The table lists gap between filled and empty levels and defect formation energy for 9 point defects in crystals that contain oxygen. All values were calculated with PBE in the unnamed code.

```
crystal    crystal structure                                               defect  gap between filled and empty levels (eV)  defect formation energy (eV)
SiGeO4                P2_1/c  O vacancy (next to 1 Ge and 2 Si), cell of 35 atoms                                       2.5                         4.848
Sr2TiSnO6               I4/m            O vacancy (4-fold site), cell of 29 atoms                                       1.7                         3.632
ZnAlInO4                 R3m                  In-on-Al antisite, cell of 49 atoms                                       1.6                         3.775
Li2TaNbO6                 R3                     H interstitial, cell of 41 atoms                                       0.5                         1.455
TiSi2O6                   C2                         Si vacancy, cell of 35 atoms                                       0.4                        15.602
LiInSnO4              Pmc2_1                         Li vacancy, cell of 27 atoms                                       0.0                         4.681
GaCuO2              P6_3/mmc                     H interstitial, cell of 33 atoms                                       0.0                         0.826
Y2O3                    C2/m            Y vacancy (site 2 of 3), cell of 29 atoms                                       0.0                         3.815
Li2ZnSeO              P4/mmm                  Zn-on-Li antisite, cell of 40 atoms                                       0.0                         2.043
```

The defect formation energy does not follow the gap between filled and empty levels in any clear way in these data. Split the table by whether the crystals contain lithium. The 3 that do have a mean gap between filled and empty levels of 0.2 eV. The others average 1.0 eV.

Defects: neutral. Reference for exchanged atoms: the pure elements.